The outward shift of the neighbours and maximum shift of a host atom shown below were computed for 9 arsenic vacancies using PET-OMat-S+D3(BJ) in UPET 0.3.1.

| crystal | crystal structure | defect | mean outward shift of neighbours (Å) | max. shift of a host atom (Å) |
|---|---|---|---|---|
| Sr3AsBr3 | Pm-3m | As vacancy, cell of 27 atoms | 0.0 | 0.02 |
| B2SbAs | P-4m2 | As vacancy, cell of 31 atoms | 0.2 | 0.19 |
| Al4GaAs5 | Imm2 | As vacancy (next to 4 Al), cell of 29 atoms | -0.3 | 0.33 |
| GaAlAs2 | P3m1 | As vacancy (site 5 of 6), cell of 35 atoms | -0.3 | 0.33 |
| In2AsP | R3m | As vacancy, cell of 27 atoms | -0.3 | 0.43 |
| AlGa5As6 | P3m1 | As vacancy (site 3 of 6), cell of 47 atoms | -0.2 | 0.61 |
| AlInAsP | P3m1 | As vacancy (next to 3 Al and 1 In), cell of 35 atoms | -0.3 | 0.75 |
| Al5In2As7 | I-4m2 | As vacancy (site 2 of 4), cell of 27 atoms | -0.2 | 1.03 |
| Al4B2Sb3As3 | P3m1 | As vacancy (next to 1 Al and 3 B), cell of 35 atoms | 0.2 | 1.05 |

Among these crystals, the As vacancy in Al4B2Sb3As3 has the largest maximum shift of a host atom, at 1.05 Å, while the As vacancy in Sr3AsBr3 has the smallest, at 0.02 Å. The outward shift of the neighbours does not follow the maximum shift of a host atom in any recognizable way across these crystals.